Computed ionisation energy and band gap for films that contain oxygen

For 20 films that contain oxygen, the ionisation energy and band gap given below were calculated at the PBE level using the unnamed code.

```
crystal           crystal structure    film  ionisation energy (eV)  band gap (eV)
SiGeO4(110)                  C222_1   5.1 Å                    8.41           4.21
KLaHf2O6(100)                  Imm2  11.7 Å                    5.88           3.72
WPbO4(001)                   I4_1/a   9.2 Å                    7.26           3.33
Li2TaSbO6(11-20)                R-3  10.4 Å                    7.10           2.31
CuScO2(11-20)              P6_3/mmc   6.5 Å                    4.47           2.29
ScAl2InO6(010)               P2_1/c   5.1 Å                    6.12           2.22
Ga2O3(11-20)                    R-3   5.1 Å                    7.16           2.11
LaAgO2(11-20)              P6_3/mmc   5.8 Å                    3.92           2.08
ZrO2(010)                    P2_1/c  10.5 Å                    3.65           1.99
RbScO2(11-20)              P6_3/mmc   8.2 Å                    2.87           1.86
SiGeN2O(010)                     Cm   9.0 Å                    6.52           1.82
InHO2(100)                   Pmn2_1  10.0 Å                    6.49           1.53
SnO2(100)                    rutile  12.1 Å                    7.96           1.30
LaErO3(11-20)                  P3m1   3.8 Å                    4.04           0.89
La2NiSnO6(010)               P2_1/c  11.6 Å                    4.86           0.84
ZrGeO4(010)                    Cmmm  10.1 Å                    6.94           0.72
LiLa2RuO6(010)               P2_1/c   5.8 Å                    4.82           0.64
La2AlFeO6(11-20)                R-3  11.1 Å                    4.85           0.38
VMnO4(100)                   Pmn2_1   8.6 Å                    5.68           0.22
Ag2O3(010)                     Fdd2   6.5 Å                    6.63           0.15
```

Among the crystals listed, SiGeO4(110) has the largest band gap (4.21 eV) and Ag2O3(010) the smallest (0.15 eV). The band gap and the ionisation energy of these crystals do not appear to be related in any systematic way. Although their band gap is almost equal, at 2.31 eV for Li2TaSbO6(11-20) and 2.29 eV for CuScO2(11-20), the two differ markedly in ionisation energy: 7.10 eV against 4.47 eV.